### Computed density of states near the Fermi level, formation energy and volume per atom of crystals of space group P-6m2 that contain nitrogen

For 15 crystals of space group P-6m2 that contain nitrogen, the density of states near the Fermi level, formation energy and volume per atom given here were computed at the PBEsol level using VASP 6.6.1.

```
crystal	DOS within 0.2 eV of the Fermi level (states/eV per atom)	formation energy (eV/atom)	volume per atom (Å³)
Nb4CrN5	0.290	-1.17	10.1
TiTa2Nb2N5	0.311	-1.42	10.4
TiMo2CN2	0.356	-0.93	9.8
Ta2MoN3	0.385	-1.05	10.4
TiTa2N3	0.435	-1.45	10.3
TiMo3N4	0.443	-0.92	9.7
Mg2MoIN2	0.451	-0.42	15.3
VCrMo2N4	0.464	-0.84	8.9
NbCrMo2N4	0.464	-0.79	9.5
TaCrMo2N4	0.466	-0.78	9.6
Sc2CoGeN4	0.467	-0.61	12.0
Sc2CuSiN4	0.473	-0.83	11.5
W3Mo2N5	0.550	-0.40	10.0
CrMoN2	0.635	-0.45	9.0
RuMoCN	0.683	0.16	9.9
```

Crystals with a higher formation energy tend to have a higher density of states near the Fermi level as well, although the trend is not without exceptions. A case that does not fit is the comparison of Mg2MoIN2 (formation energy −0.42 eV/atom, density of states near the Fermi level 0.451 states/eV per atom) with Sc2CuSiN4 (formation energy −0.83 eV/atom, density of states near the Fermi level 0.473 states/eV per atom), where the higher formation energy is accompanied by a lower density of states near the Fermi level. A mean density of states near the Fermi level of 0.355 states/eV per atom is found for the 3 crystals that contain niobium, against 0.484 states/eV per atom for all other entries. Among the crystals listed, RuMoCN has the highest density of states near the Fermi level, at 0.683 states/eV per atom, while Nb4CrN5 has the lowest, at 0.290 states/eV per atom. Not every crystal considered here is necessarily one that can be made, and calculations of this kind do not settle the question. Some exist only on paper.